The table lists the band gap, density and volume per atom of 9 crystals that contain silicon, calculated with HSE06 in VASP 6.6.1. The formula alone fixes the mean atomic mass, so it is not a result of the calculations.

```
crystal	structure	mean atomic mass (u)	band gap (eV)	density (g/cm³)	volume per atom (Å³)
ZnSiSb2	I-42d	84.25	1.18	5.08	27.531
HfSi5N8	I-4	30.78	4.77	4.92	10.380
BaSiO3	cubic perovskite	42.68	3.31	6.59	10.751
Si2GeO6	C2	24.98	6.84	3.10	13.369
La2MgSiO6	R-3	42.62	5.60	6.45	10.980
MnSi	CsCl type	41.51	0.00	6.65	10.363
ZnSiSbP	I2_12_12_1	61.55	1.11	4.44	23.028
AlIn2Si3C3N3	P31m	34.91	3.38	4.94	11.736
SiGe	P6_3mc	50.36	1.20	3.93	21.299
```

Crystals with a higher mean atomic mass mostly have a smaller band gap. SiGe and MnSi go against it. Although the mean atomic mass of SiGe (50.36 u) is higher than that of MnSi (41.51 u), its band gap (1.20 eV) is larger than the 0.00 eV of MnSi. The tendency fails for La2MgSiO6 and AlIn2Si3C3N3 too. With 42.62 u against 34.91 u, the mean atomic mass of La2MgSiO6 is higher, yet its band gap, 5.60 eV, is larger than the 3.38 eV found for AlIn2Si3C3N3. Of these, Si2GeO6 has the largest band gap (6.84 eV) and MnSi the smallest band gap (0.00 eV). Averaged over the 3 crystals that contain oxygen, the band gap is 5.25 eV, against 1.94 eV for the others.